# The band gap and effective hole mass of crystals that contain selenium

We calculate the band gap and effective hole mass of 6 crystals that contain selenium with r2SCAN, using the unnamed code, and collect the values in the table below. A relaxation with r2SCAN+rVV10 provides the crystal structures used here. We take the mean atomic mass directly from the formula rather than from the calculations.

```
crystal            band gap (eV)  hole mass (mₑ)  mean atomic mass (u)
GeBi2Se4 (R3m)               0.3           0.384                   115
WMo3Te6Se2 (P3m1)            0.4           0.679                   116
W3MoSe8 (P-6m2)              1.1           0.897                   107
Ge4TeSe2S (Cm)               1.0           0.966                    76
ZnPbSe2 (P-6m2)              0.5           1.100                   108
PtSn2Se3S3 (Cm)              1.2           0.665                    85
```

The band gap is largest for PtSn2Se3S3, at 1.2 eV, and smallest for GeBi2Se4, at 0.3 eV. Where the mean atomic mass is higher, the band gap is mostly smaller.

The tendency does not hold for WMo3Te6Se2 and GeBi2Se4. With 116 u against 115 u, WMo3Te6Se2 has the higher mean atomic mass, yet its band gap is larger: 0.4 eV against 0.3 eV. Although W3MoSe8 and ZnPbSe2 share almost the same mean atomic mass (107 u and 108 u), their band gap is clearly different, 1.1 eV and 0.5 eV.

Calculations of this kind do not show whether all of these crystals can be made, and some of them exist only on paper.